The calculations used PBE in GPAW and cover 10 crystals of space group R3. For each, the table gives the effective electron mass, effective hole mass and mean nearest-neighbour distance.

| crystal | electron mass (mₑ) | hole mass (mₑ) | mean nearest-neighbour distance (Å) |
|---|---|---|---|
| CaCdSn2O6 | 0.25 | 2.327 | 2.116 |
| Al3InO6 | 0.34 | 2.172 | 1.917 |
| Hf3Si3N8 | 0.92 | 2.008 | 1.816 |
| TaNbAg2O6 | 0.88 | 1.844 | 2.030 |
| Mg2TiGeO6 | 1.36 | 1.639 | 1.923 |
| MgHf2ZnO6 | 0.45 | 1.492 | 2.042 |
| ZnPdPb2O6 | 1.44 | 1.375 | 2.094 |
| ScAl3Ga4S12 | 0.20 | 1.069 | 2.417 |
| Al2GaInS6 | 0.14 | 0.664 | 2.433 |
| AlGa5As6 | 0.03 | 0.078 | 2.490 |

In most cases, the crystals with the larger mean nearest-neighbour distance have the smaller effective electron mass. ZnPdPb2O6 and Al3InO6 run against this tendency. ZnPdPb2O6 has the larger mean nearest-neighbour distance of the two (2.094 Å against 1.917 Å), yet its effective electron mass is larger (1.44 mₑ against 0.34 mₑ). Across the table, the mean nearest-neighbour distance spans from 1.816 Å for Hf3Si3N8 up to 2.490 Å for AlGa5As6.